## Calculated electron affinity, minimum direct gap and ionisation energy of films with (110) faces that contain oxygen

We calculated the electron affinity, minimum direct gap and ionisation energy of 8 films with (110) faces that contain oxygen with PBE, using GPAW, and collect the results here. All calculations start from structures relaxed with PBEsol.

```
crystal        crystal structure    film  electron affinity (eV)  minimum direct gap (eV)  ionisation energy (eV)
ZrTiO4(110)               Pmc2_1  10.7 Å                     4.2                    3.062                     7.3
SnO2(110)               I4_1/amd   7.1 Å                     4.9                    1.708                     6.5
In2Ge2O7(110)               C2/m  10.5 Å                     5.6                    1.805                     7.3
YNbO4(110)                  C2/c   9.5 Å                     1.9                    3.478                     5.3
SiO2(110)                 rutile   5.9 Å                     3.9                    4.110                     8.0
TiO2(110)               I4_1/amd   6.7 Å                     4.3                    2.249                     6.5
GaPO4(110)                C222_1   9.9 Å                     3.9                    3.998                     7.9
BeO(110)                P4_2/mnm   8.2 Å                     1.0                    5.868                     6.9
```

- Of all the crystals listed, In2Ge2O7(110) has the largest electron affinity (5.6 eV) and BeO(110) the smallest (1.0 eV).
- The electron affinity and the minimum direct gap tend to move in opposite directions, so a larger electron affinity usually comes with a smaller minimum direct gap.
- One exception is SiO2(110), with an electron affinity of 3.9 eV and a minimum direct gap of 4.110 eV, compared with YNbO4(110), with an electron affinity of 1.9 eV and a minimum direct gap of 3.478 eV. Its electron affinity is larger, but its minimum direct gap is larger.